Computed values of maximum atomic spin moment, Fermi velocity and degree of spin polarisation near the Fermi level for crystals that contain gallium

Calculations with WC in FLEUR MaX-R8.1 were carried out for 6 crystals that contain gallium, and the resulting maximum atomic spin moment, Fermi velocity and degree of spin polarisation near the Fermi level are tabulated below. All structures used here had been relaxed beforehand, with PBE. Unlike the other columns, the mean atomic mass is obtained from the formula alone and was not calculated.

```
crystal            max. spin moment of an atom (μB)  mean Fermi velocity (×10⁵ m/s)  degree of spin polarisation (%)  mean atomic mass (u)
GaFe2Co (Heusler)                              2.19                           2.743                               58                  60.1
Cr2GaCo (Heusler)                              2.13                           1.860                               51                  58.2
GaCoW2 (Heusler)                               1.10                           3.402                               48                 124.1
GaNi2Ru (Heusler)                              0.63                           1.561                               43                  72.0
MnGaNi2 (Heusler)                              3.33                           4.161                               33                  60.5
MnGa (P4/mmm)                                  2.52                           5.128                               27                  62.3
```

Of the crystals listed, MnGa has the highest Fermi velocity (5.128 ×10⁵ m/s), while GaNi2Ru has the lowest Fermi velocity (1.561 ×10⁵ m/s). If the crystals are compared pairwise, the one with the higher Fermi velocity mostly also has the larger maximum atomic spin moment. An exception to this is found in GaCoW2 and GaFe2Co. The Fermi velocity of GaCoW2 is higher (3.402 ×10⁵ m/s against 2.743 ×10⁵ m/s), yet its maximum atomic spin moment is smaller, at 1.10 μB compared with 2.19 μB.